Exercise: mean nearest-neighbour distance, density and formation energy of crystals of space group P4mm

We consider 11 crystals of space group P4mm. For each of them, mean nearest-neighbour distance, density and formation energy were calculated with r2SCAN, using the unnamed plane-wave code.

| crystal | mean nearest-neighbour distance (Å) | density (g/cm³) | formation energy (eV/atom) |
|---|---|---|---|
| PtRhMo2 | 2.6921 | 13.5 | -0.165 |
| TaAlNiIr | 2.5615 | 13.8 | -0.651 |
| Mg2ZnCuS4 | 2.4834 | 3.8 | -1.014 |
| LaInAg2Se2O2 | 2.5063 | 7.2 | -1.431 |
| Al3AgPtRh | 2.6248 | 9.2 | -0.720 |
| Zr2Pt3Ir3B2 | 2.2240 | 15.2 | -0.691 |
| Al3NiPtIr | 2.5507 | 11.0 | -0.895 |
| TaNbRu2 | 2.6943 | 12.4 | -0.322 |
| V2CrWN2 | 2.0180 | 9.8 | -0.749 |
| SrTi2PbO6 | 2.0478 | 6.6 | -2.992 |
| Ti2Nb2CN3 | 2.1255 | 6.8 | -1.399 |

- The largest mean nearest-neighbour distance in the table belongs to TaNbRu2, at 2.6943 Å. The smallest belongs to V2CrWN2, at 2.0180 Å.
- Compare any two crystals in the table. In most cases, the one with the larger mean nearest-neighbour distance also has the higher formation energy.
- LaInAg2Se2O2 and V2CrWN2 run against this tendency. Although LaInAg2Se2O2 has the larger mean nearest-neighbour distance (2.5063 Å, compared with 2.0180 Å for V2CrWN2), its formation energy of -1.431 eV/atom is lower than the -0.749 eV/atom of V2CrWN2.
- Likewise, Al3NiPtIr does not follow the tendency when set beside Zr2Pt3Ir3B2. Its mean nearest-neighbour distance of 2.5507 Å is larger than the 2.2240 Å of Zr2Pt3Ir3B2. Its formation energy of -0.895 eV/atom is nevertheless lower than the -0.691 eV/atom of Zr2Pt3Ir3B2.